## Point defects in crystals that contain gallium: maximum atomic spin moment and maximum gap near the Fermi level

The table below lists the maximum atomic spin moment and maximum gap near the Fermi level of 9 point defects in crystals that contain gallium, calculated with RPBE in SIESTA 5.4.2. The relaxation of the structures was carried out with PBE, before the calculations reported here.

| crystal | crystal structure | defect | max. spin moment of an atom (μB) | max. gap near the Fermi level (eV) |
|---|---|---|---|---|
| BaLiGaF6 | P312 | H interstitial, cell of 28 atoms | 0.9 | 3.681 |
| Ga5InAsP5 | P3m1 | 5% Ti | 0.8 | 0.323 |
| AlGaCu2O4 | P-3m1 | Ga vacancy, cell of 31 atoms | 0.3 | 1.362 |
| GaAlN2 | P3m1 | Cd-doped, cell of 36 atoms | 0.2 | 2.330 |
| GaTe | – | Ga-on-Te antisite, sheet, cell of 36 atoms | 0.2 | 0.925 |
| GaP | R-3m | Ga-on-P antisite, cell of 28 atoms | 0.0 | 0.580 |
| LuGaIn2O6 | R3 | Ga vacancy, cell of 39 atoms | 0.4 | 1.869 |
| Ga4InN5 | R3m | Ga vacancy (site 4 of 4), cell of 29 atoms | 0.6 | 0.207 |
| AlGa2InO6 | R3 | Zn-doped, cell of 40 atoms | 0.1 | 2.547 |

The H interstitial in BaLiGaF6 has the largest maximum atomic spin moment in the table, 0.9 μB, and the Ga-on-P antisite in GaP the smallest, 0.0 μB. For these crystals, knowing the maximum atomic spin moment tells you little about the maximum gap near the Fermi level. Splitting the table helps here: 3 crystals contain aluminium, with a mean maximum atomic spin moment of 0.2 μB, while the other crystals average 0.5 μB.